### Calculated net spin moment per atom and volume per atom for crystals of three elements

Values of net spin moment per atom and volume per atom for 12 crystals of three elements. They were calculated in VASP with PBE. Mean atomic mass comes from the formula alone, not from the calculations.

```
crystal             mean atomic mass (u)  net moment per atom (μB)  volume per atom (Å³)
V2CrC2 (P4/mbm)                    35.58                     0.000                  9.06
Mn8Fe5Ni3 (P4/mmm)                 55.93                     1.861                 11.65
Ca2Mn6As5 (I4/mmm)                 60.34                     0.979                 17.14
NiCu2Se3 (P-6m2)                   70.45                     0.104                 19.98
Mn3Ru2Ge3 (Cmcm)                   73.11                     0.000                 15.55
BaCoSi (P2_1/c)                    74.78                     0.000                 25.12
Zr3Mn3Sn2 (P-6m2)                  84.49                     1.202                 19.41
MnAuSi (Cm)                        93.33                     0.361                 15.07
HfTaMn4 (P6_3/mmc)                 96.53                     0.004                 13.50
Y3In7Fe2 (R-3m)                    98.51                     0.399                 23.22
CaVIn9 (P6_3/mmc)                 102.22                     0.246                 26.63
Y11Co4Bi9 (Cmmm)                  128.94                     0.000                 25.69
```

There is a tendency here. Crystals with a higher mean atomic mass usually have a larger volume per atom. Compare HfTaMn4 with NiCu2Se3. HfTaMn4 has the higher mean atomic mass (96.53 u against 70.45 u), but its volume per atom is smaller (13.50 Å³ against 19.98 Å³). For volume per atom, the top value is 26.63 Å³, for CaVIn9. The bottom value is 9.06 Å³, for V2CrC2.